In FLEUR MaX-R8.1, with PBEsol, the minimum direct gaps were calculated for 16 crystals that contain phosphorus, and the table reports the results. The crystal structures had been relaxed with r2SCAN before these calculations. Mean atomic masses in the table follow directly from the formulas and are not results of the calculations.

| crystal | structure | minimum direct gap (eV) | mean atomic mass (u) |
|---|---|---|---|
| Ba2PCl | R-3m | 1.1 | 85 |
| In3AsP2 | I-4m2 | 0.2 | 80 |
| InP | zinc blende | 0.5 | 73 |
| GaInP2 | P-4m2 | 0.8 | 62 |
| In2BP3 | I-4m2 | 0.3 | 56 |
| Al4SbAs2P | P-42m | 0.5 | 51 |
| AlGa2AsP2 | I-4m2 | 1.3 | 51 |
| Al6SbAs3P2 | P3m1 | 0.5 | 48 |
| VFeP | half-Heusler | 1.0 | 46 |
| Al3CuP2Se2 | P-4m2 | 0.9 | 46 |
| Al2AsP | Pmn2_1 | 1.3 | 40 |
| Al3AsP2 | I-4m2 | 1.8 | 36 |
| GaBP2 | P-4m2 | 0.7 | 36 |
| Al2BAsP2 | I-4m2 | 0.8 | 34 |
| B3AsP2 | I-4m2 | 1.0 | 28 |
| Al3BP2N2 | P-4m2 | 0.4 | 23 |

Among these crystals, Al3AsP2 has the largest minimum direct gap, at 1.8 eV, while In3AsP2 has the smallest, at 0.2 eV. For these crystals, knowing the minimum direct gap says little about the mean atomic mass. The 4 crystals that contain indium have a mean minimum direct gap of 0.5 eV, the others one of 0.9 eV.